The densities of states near the Fermi level of crystals of space group P4/mmm from calculation

The calculations used SCAN as implemented in VASP. They were carried out for 7 crystals of space group P4/mmm. The table gives the resulting densities of states near the Fermi level. Before these calculations, all structures were relaxed with r2SCAN. The mean atomic mass depends only on the formula. It is not an output of the calculations.

| crystal | mean atomic mass (u) | DOS within 0.2 eV of the Fermi level (states/eV per atom) |
|---|---|---|
| CuSnPF | 58.1 | 0.13 |
| CuGePF | 46.5 | 0.15 |
| CuPbPF | 80.2 | 0.19 |
| Cd7Ge | 107.4 | 0.38 |
| LaTiTeO2 | 69.3 | 0.42 |
| Ta2NbVC4 | 69.2 | 0.44 |
| CaNiO2 | 32.7 | 0.48 |

Sorted by density of states near the Fermi level, the table starts with CuSnPF at 0.13 states/eV per atom. It ends with CaNiO2 at 0.48 states/eV per atom. The mean atomic mass and the density of states near the Fermi level show no clear relation in this table. The series CuGePF 0.15 states/eV per atom, CuSnPF 0.13 states/eV per atom, CuPbPF 0.19 states/eV per atom follows one group of the periodic table downward. The density of states near the Fermi level shows no steady trend along it.